### Films that contain sodium, calculated mean nearest-neighbour distance and surface energy

For 7 films that contain sodium, the mean nearest-neighbour distance and surface energy given below were calculated with MACE-MPA-0, using MACE 0.3.16.

```
crystal          crystal structure    film  mean nearest-neighbour distance (Å)  surface energy (J/m²)
NaBiS2(11-20)                 R-3m   4.0 Å                               2.5919                   0.27
Na3ScCl6(010)               P2_1/c  10.8 Å                               2.5535                   0.28
Na3BrCl2(11-20)              P-6m2   6.0 Å                               2.7318                   0.29
Na2HgO2(100)                I4/mmm   3.5 Å                               2.0797                   0.34
NaCdSb(010)                   Pnma   7.1 Å                               2.9676                   0.39
BaNaP(10-10)                 P-62m  20.4 Å                               3.0611                   0.57
NaLaNi2O4(010)                Amm2   9.1 Å                               2.0037                   0.69
```

The values show no systematic dependence of the surface energy on the mean nearest-neighbour distance. The mean nearest-neighbour distance is largest for BaNaP(10-10), at 3.0611 Å, and smallest for NaLaNi2O4(010), at 2.0037 Å.